Crystals that contain oxygen compared by band gaps

The table collects calculated band gaps for 7 crystals that contain oxygen. The method was PBE, and the program SIESTA. Before these calculations, the structures were relaxed with r2SCAN. The mean atomic mass needs no calculation of this kind, since it follows from the formula alone.

| crystal | structure | band gap (eV) | mean atomic mass (u) |
|---|---|---|---|
| LuYO3 | cubic perovskite | 0.89 | 62.4 |
| YAlO3 | cubic perovskite | 2.87 | 32.8 |
| LuYO3 | C2/m | 4.12 | 62.4 |
| ZrHf3O8 | P-1 | 4.40 | 62.9 |
| GeSnCO | P3m1 | 0.00 | 54.8 |
| ZrNb3O8 | Cmmm | 0.00 | 41.5 |
| Sr3Ir2O7 | Ccce | 0.00 | 63.3 |

Ordering the crystals by band gap does not bring any evident order to their mean atomic mass.